The table gives refractive index at 589 nm and mean nearest-neighbour distance for 8 crystals that contain hydrogen, calculated with PBEsol in VASP. Mean atomic mass needs no calculation and is derived from the formula.

| crystal | structure | refractive index at 589 nm | mean nearest-neighbour distance (Å) | mean atomic mass (u) |
|---|---|---|---|---|
| KHS | Pmc2_1 | 1.67 | 1.9541 | 24.06 |
| K3NaH4S4 | P1 | 1.71 | 1.9166 | 22.71 |
| Ca4H3F5 | P-43m | 1.72 | 2.3407 | 21.53 |
| CaHF | half-Heusler | 1.78 | 2.3373 | 20.03 |
| CaHF | P4/nmm | 1.84 | 2.3391 | 20.03 |
| CaHF | P-43m | 1.84 | 2.3373 | 20.03 |
| CaHF | P4_222 | 1.85 | 2.3371 | 20.03 |
| Ca4H7F | P-43m | 2.09 | 2.3262 | 15.53 |

Refractive index at 589 nm ranges from 1.67 for KHS to 2.09 for Ca4H7F. Mean atomic mass and refractive index at 589 nm tend to move in opposite directions in this table.